**Density of states near the Fermi level and work function of films with (110) faces**

The table lists the calculated density of states near the Fermi level and work function of 10 films with (110) faces, obtained with r2SCAN in GPAW. The calculations use structures relaxed earlier with PBEsol.

```
crystal       crystal structure    film  DOS within 0.2 eV of the Fermi level (states/eV per atom)  work function (eV)
NaPb(110)                P4/mmm  11.9 Å                                                        0.4                 3.1
HfTiCN(110)              P4/mmm   8.9 Å                                                        0.2                 3.1
TaC(110)            zinc blende  10.2 Å                                                        0.4                 4.0
MgAg(110)             CsCl type  13.9 Å                                                        0.3                 4.1
ScTaGe4(110)               F222   8.8 Å                                                        0.5                 4.2
HfRu(110)             CsCl type  13.6 Å                                                        0.5                 4.3
TiW4(110)                  C2/m   8.4 Å                                                        0.8                 4.4
TaAlRu2(110)             P4/mmm   4.4 Å                                                        0.9                 4.7
Al2NiRu(110)             P4/mmm  12.6 Å                                                        0.4                 4.9
W(110)                      bcc   8.9 Å                                                        0.7                 4.9
```

The density of states near the Fermi level broadly follows the work function: crystals whose work function is larger mostly have a higher density of states near the Fermi level. The tendency does not hold for Al2NiRu(110) and ScTaGe4(110): the work function of Al2NiRu(110) is larger (4.9 eV against 4.2 eV), while its density of states near the Fermi level is lower (0.4 states/eV per atom against 0.5 states/eV per atom). The comparison of MgAg(110) with NaPb(110) also runs counter to the tendency. The work function of MgAg(110) is larger (4.1 eV against 3.1 eV), while its density of states near the Fermi level (0.3 states/eV per atom) is lower than that of NaPb(110) (0.4 states/eV per atom). Of the crystals listed, TaAlRu2(110) has the highest density of states near the Fermi level (0.9 states/eV per atom) and HfTiCN(110) the lowest density of states near the Fermi level (0.2 states/eV per atom).